### Selected crystals that contain beryllium: calculated formation energy, shear modulus and bulk modulus

The table lists the formation energy, shear modulus and bulk modulus of 8 crystals that contain beryllium, calculated with PBEsol in GPAW 26.7.0. Mean atomic masses are derived from the formulas, not from the calculations.

| crystal | formation energy (eV/atom) | shear modulus (GPa) | mean atomic mass (u) | bulk modulus (GPa) |
|---|---|---|---|---|
| BeAg2SnS4 (I-42m) | −0.43 | 22.2 | 58.96 | 71 |
| BeTe (zinc blende) | −0.36 | 40.5 | 68.31 | 60 |
| K4BeSb2 (R-3m) | −0.33 | 5.6 | 58.42 | 14 |
| TaBeSi (P6_3/mmc) | −0.32 | 123.5 | 72.68 | 191 |
| BeCd2Te2Se (P3m1) | −0.31 | 13.4 | 94.67 | 47 |
| Be2SiGeAs2P2 (P1) | −0.26 | 60.9 | 41.32 | 86 |
| Be2SiSnSb2As2 (P1) | −0.04 | 41.3 | 69.77 | 65 |
| BeAu (R-3m) | 0.03 | 27.8 | 102.99 | 152 |

The shear modulus is highest for TaBeSi and lowest for K4BeSb2, at 123.5 GPa and 5.6 GPa respectively. A higher bulk modulus mostly goes with a higher shear modulus in these crystals. Counter to this, BeAg2SnS4 combines a higher bulk modulus than BeTe (71 GPa against 60 GPa) with a lower shear modulus (22.2 GPa against 40.5 GPa). Averaged over the 3 crystals that contain silicon, the shear modulus is 75.2 GPa. The average over the others is 21.9 GPa.

Such calculations leave open whether all of these crystals can be made. A part of them exists only on paper.